## Table of substitution energy and change in volume per atom for aluminium-doped crystals

All values in the table were calculated with LDA in CP2K 2026.2 and give the substitution energy and change in volume per atom of 11 aluminium-doped crystals.

```
crystal     crystal structure                      defect  substitution energy (eV)  change in volume (%)
Si                        R-3  Al-doped, cell of 32 atoms                     0.639                 0.338
Si2GeSn                   R3m  Al-doped, cell of 28 atoms                     0.479                 0.570
Si3Ge5                   P3m1  Al-doped, cell of 32 atoms                     0.452                 0.388
SiGe5                    C2/m  Al-doped, cell of 24 atoms                     0.437                 0.591
Si7Sn                    Amm2  Al-doped, cell of 32 atoms                     0.270                -1.036
ZnCu2GeSe4                I-4  Al-doped, cell of 32 atoms                    -0.014                 1.046
CdZnS2                  P-4m2  Al-doped, cell of 32 atoms                    -0.082                -0.220
GeBiSbTe4                 R3m  Al-doped, cell of 28 atoms                    -0.351                -0.598
GeSb2Te4                  R3m  Al-doped, cell of 28 atoms                    -0.378                -0.614
Ge2As2Te5               P-3m1  Al-doped, cell of 36 atoms                    -0.465                -1.399
TiSn2S6                  C2/m  Al-doped, cell of 27 atoms                    -1.414                -3.111
```

- Among these crystals, Al-doped ZnCu2GeSe4 has the largest change in volume per atom, at 1.046 %, and Al-doped TiSn2S6 the smallest change in volume per atom, at -3.111 %.
- A larger change in volume per atom mostly goes with a higher substitution energy.
- Against this tendency, Al-doped ZnCu2GeSe4 has a larger change in volume per atom than Al-doped Si (1.046 % and 0.338 %) and still a lower substitution energy (-0.014 eV and 0.639 eV).
- For the 3 crystals that contain tin, the mean change in volume per atom is -1.192 %, compared with -0.058 % for the rest.

Defect energies are for neutral defects, with atoms exchanged with the pure elements.